## Volume per atom and Debye temperature computed for crystals that contain gallium

The table lists 10 crystals that contain gallium with their volume per atom and Debye temperature. Every value comes from my LDA calculations in GPAW 26.7.0.

```
crystal           structure  volume per atom (Å³)  elastic Debye temperature (K)
ZnGaAu         half-Heusler                  17.7                          132.9
AlGaIn2Sb2As2          Pmm2                  27.5                          252.5
BeGaAgS3                P-1                  18.8                          286.0
Ga3InAs4              P-43m                  23.5                          306.7
AlGaSbAs               P3m1                  25.0                          307.5
GaAs               wurtzite                  22.3                          335.1
TiGaNi2             Heusler                  11.9                          397.5
GaB2SbAs2              P3m1                  17.6                          453.8
GaB2SbAs2             I-4m2                  17.5                          459.6
GaBP2                 P-4m2                  15.4                          618.6
```

I see a general trend: a larger volume per atom usually comes with a lower Debye temperature. AlGaSbAs and ZnGaAu don't fit the trend. Although AlGaSbAs has the larger volume per atom (25.0 Å³ versus 17.7 Å³), its Debye temperature is higher: 307.5 K against 132.9 K. I get the highest Debye temperature for GaBP2 (618.6 K) and the lowest Debye temperature for ZnGaAu (132.9 K). ZnGaAu and GaB2SbAs2 (I-4m2) have nearly the same volume per atom (17.7 Å³ and 17.5 Å³), but their Debye temperatures differ clearly: 132.9 K and 459.6 K.

As usual for LDA, the volumes are likely slightly smaller than measured and the densities slightly too high. Calculations of this kind do not tell us whether all of these crystals can actually be made, and some of them exist only on paper.